Calculated values of maximum gap near the Fermi level, distance to the site's neighbours and change in volume per atom for point defects in crystals that contain gallium

Using VASP 6.6.1 with r2SCAN, I obtained the maximum gap near the Fermi level, distance to the site's neighbours and change in volume per atom of 9 point defects in crystals that contain gallium, listed in the table below.

| crystal | crystal structure | defect | max. gap near the Fermi level (eV) | mean distance to neighbours (Å) | change in volume (%) |
|---|---|---|---|---|---|
| GaAlN2 | Cm | 12.5% Si | 3.4 | 1.7827 | -0.2 |
| Al3GaO6 | R3 | 16.7% Sn | 2.6 | 2.2037 | 6.4 |
| GaAlP2 | P-4m2 | Hg-doped, cell of 32 atoms | 1.8 | 2.5157 | 1.2 |
| AgGaS2 | I-42d | O-doped, cell of 32 atoms | 1.4 | 2.1788 | -2.8 |
| Ga2AsP | Cm | 12.5% Si | 1.1 | 2.3830 | -0.2 |
| Ga2GeS | I-42d | As-doped, cell of 32 atoms | 1.0 | 2.4662 | 0.9 |
| Ga2InP3 | P3m1 | Sn-doped, cell of 24 atoms | 1.0 | 2.5512 | 3.1 |
| GaCuSe2 | I-42d | 12.5% Hf | 0.7 | 2.5471 | 1.7 |
| Zn2GaCuS4 | I-42m | 25% Br | 0.6 | 2.6621 | 11.1 |

As a rule, though with some exceptions, I find a smaller maximum gap near the Fermi level for crystals whose distance to the site's neighbours is larger. For Hg-doped GaAlP2 and Ga2AsP with 12.5% Si, the trend is reversed: Hg-doped GaAlP2 has the larger distance to the site's neighbours of the two (2.5157 Å and 2.3830 Å), but the maximum gap near the Fermi level of Hg-doped GaAlP2 (1.8 eV) is larger than that of Ga2AsP with 12.5% Si (1.1 eV).